This entry collects calculated values of the ionisation energy, minimum direct gap and electron affinity for 19 films that contain lithium. All calculations were carried out in GPAW at the HSE06@PBE level. The calculations start from structures that had already been relaxed at the PBE level.

```
crystal            crystal structure                     film  ionisation energy (eV)  minimum direct gap (eV)  electron affinity (eV)
Li3LaSeC(11-20)                 P3m1                   10.1 Å                     3.2                      1.8                     1.7
CaLiAs(10-10)                  P-62m                   18.6 Å                     3.3                      1.5                     1.9
Na2LiGaAs2(110)                 Cmce                   13.9 Å                     4.5                      1.4                     3.2
Li3P(11-20)                 P6_3/mmc                    6.3 Å                     4.5                      1.6                     2.9
LiSbSe2(010)                      Cm                    8.6 Å                     5.2                      0.8                     4.4
Na2Li4Te3(110)                     –   8 Å, Li at the surface                     5.5                      3.0                     2.7
Li2PdO2(010)                    Immm                    5.7 Å                     5.6                      3.3                     2.6
NaLiC2(100)                     Imm2                    4.1 Å                     5.6                      5.0                     0.8
LiO(11-20)                  P6_3/mmc                    4.7 Å                     5.8                      4.1                     1.7
Li2IrReO6(11-20)                 R-3                    5.1 Å                     5.9                      1.7                     4.2
Li2O(110)               antifluorite                   14.7 Å                     6.2                      4.9                     1.3
Li3PS4(100)                    I-42m                    5.6 Å                     6.5                      3.8                     2.6
LiInO2(001)                 I4_1/amd                    7.1 Å                     6.6                      2.9                     4.2
LiAlO2(11-20)                   R-3m                    7.1 Å                     7.0                      4.9                     2.1
LiGaO2(110)                   P4/mmm                    8.5 Å                     7.0                      2.5                     4.8
Li3Al2GaO6(10-10)               P31m                    9.3 Å                     7.2                      3.7                     3.5
LiBO2(110)                     I-42d                    4.5 Å                     7.6                      7.0                     0.9
Li4BrCl3(10-10)                    –  14 Å, Br at the surface                     7.7                      5.9                     1.8
Li4Cl3F(10-10)                     –   14 Å, F at the surface                     8.1                      7.0                     1.1
```

The minimum direct gap and the ionisation energy tend to increase together: where the minimum direct gap is larger, the ionisation energy is mostly higher too. One departure from this pattern concerns NaLiC2(100) and LiGaO2(110). The minimum direct gap of NaLiC2(100) is larger (5.0 eV against 2.5 eV), while its ionisation energy is lower (5.6 eV against 7.0 eV).